### Crystals of space group P6_3/mmc compared by mean nearest-neighbour distance, formation energy and density of states near the Fermi level

All values in the table are calculated. They cover the mean nearest-neighbour distance, formation energy and density of states near the Fermi level of 13 crystals of space group P6_3/mmc and come from LDA runs in Quantum ESPRESSO.

```
crystal  mean nearest-neighbour distance (Å)  formation energy (eV/atom)  DOS within 0.2 eV of the Fermi level (states/eV per atom)
Zr3Pt                                 2.8826                     -0.4478                                                        1.0
LaMg2                                 3.1909                      0.0119                                                        1.0
Ru3Mo                                 2.6490                     -0.0624                                                        1.0
ZrClF                                 2.1988                     -2.0541                                                        1.0
SrIrAs                                2.6831                     -0.6741                                                        0.8
TiClF                                 2.0688                     -2.1315                                                        0.8
Tl3Pb                                 3.3629                      0.0098                                                        0.5
MoN                                   2.1338                     -0.8464                                                        0.4
WMoN2                                 2.1452                     -0.7089                                                        0.3
ZrSe2                                 2.6744                     -1.1991                                                        0.3
Li2CuP                                2.3847                     -0.6218                                                        0.1
Li2CuSb                               2.5818                     -0.4384                                                        0.1
Li2CuAs                               2.4518                     -0.5463                                                        0.1
```

Crystals with a higher formation energy tend to have a larger mean nearest-neighbour distance as well. One exception is Li2CuP, whose formation energy of -0.6218 eV/atom is higher than the -1.1991 eV/atom of ZrSe2, whilst its mean nearest-neighbour distance, 2.3847 Å, is smaller than 2.6744 Å. The largest mean nearest-neighbour distance belongs to Tl3Pb (3.3629 Å), the smallest mean nearest-neighbour distance to TiClF (2.0688 Å).